### Longitudinal speed of sound, Debye temperature and maximum zone-centre phonon frequency without LO shift for a set of crystals that contain silicon: calculated values

The table below lists the longitudinal speed of sound, Debye temperature and maximum zone-centre phonon frequency without LO shift of 18 crystals that contain silicon, calculated with PBEsol in VASP 6.6.1.

```
crystal        structure  longitudinal speed of sound (km/s)  elastic Debye temperature (K)  max. phonon at Γ, no LO shift (cm⁻¹)
MgSiAs2             P3m1                                4.41                          206.4                                422.82
HfRuSi      half-Heusler                                4.74                          251.8                                237.06
SnSiO4            C222_1                                2.92                          266.6                               1036.14
SiGe           rock salt                                5.21                          316.9                                208.53
NiPtSiGe            Pmm2                                4.82                          326.9                                389.78
Cu2Si              P-62m                                5.30                          332.0                                337.13
Sr3SiO             Pm-3m                                5.13                          356.6                                288.61
Ta2Si             I4/mcm                                5.30                          385.4                                438.12
ZrIr2MoSi2        Pmc2_1                                5.88                          426.0                                452.87
NbRhSi      half-Heusler                                6.47                          432.4                                294.48
SiGeSn2O8            I-4                                6.56                          466.0                                846.54
Si7Sn               Pmm2                                7.17                          499.4                                495.91
TcSi               P2_13                                7.11                          533.7                                439.32
NiSi                Pnma                                6.98                          543.3                                409.96
Mg4SiPbO8          F-43m                                6.86                          550.1                                741.60
BSi2As             I-42d                                7.81                          621.4                                742.78
Si3PbC4             P3m1                                7.79                          678.2                                891.85
MgSiO3               R3c                               10.45                          996.2                                832.46
```

Crystals with a higher longitudinal speed of sound tend to have a higher Debye temperature as well, although the relation is not strict. One departure from the trend concerns Si7Sn and Mg4SiPbO8. With a longitudinal speed of sound of 7.17 km/s, Si7Sn lies above Mg4SiPbO8 at 6.86 km/s, but its Debye temperature, 499.4 K, is lower than that of Mg4SiPbO8, 550.1 K. The Debye temperature ranges from 206.4 K for MgSiAs2 to 996.2 K for MgSiO3.